The shear modulus and lattice parameter a of crystals of the CsCl type

Here we have 7 crystals of the CsCl type. For each one the table gives the shear modulus and lattice parameter a. These are calculated values, from PBE runs in VASP.

| crystal | shear modulus (GPa) | a (Å) |
|---|---|---|
| LuAg | 31.3 | 3.562 |
| ZnCu | 33.3 | 2.969 |
| MnZn | 33.6 | 2.999 |
| LiPt | 47.2 | 2.950 |
| MnCd | 22.6 | 3.299 |
| YHg | 27.4 | 3.727 |
| CaTl | 17.1 | 3.904 |

A rough rule holds in this set. A larger lattice parameter a tends to come with a lower shear modulus. Treat it as a tendency only. Not every pair follows the trend. For LuAg the lattice parameter a is 3.562 Å and the shear modulus is 31.3 GPa. For MnCd they are 3.299 Å and 22.6 GPa. So LuAg has the larger lattice parameter a, but its shear modulus is higher.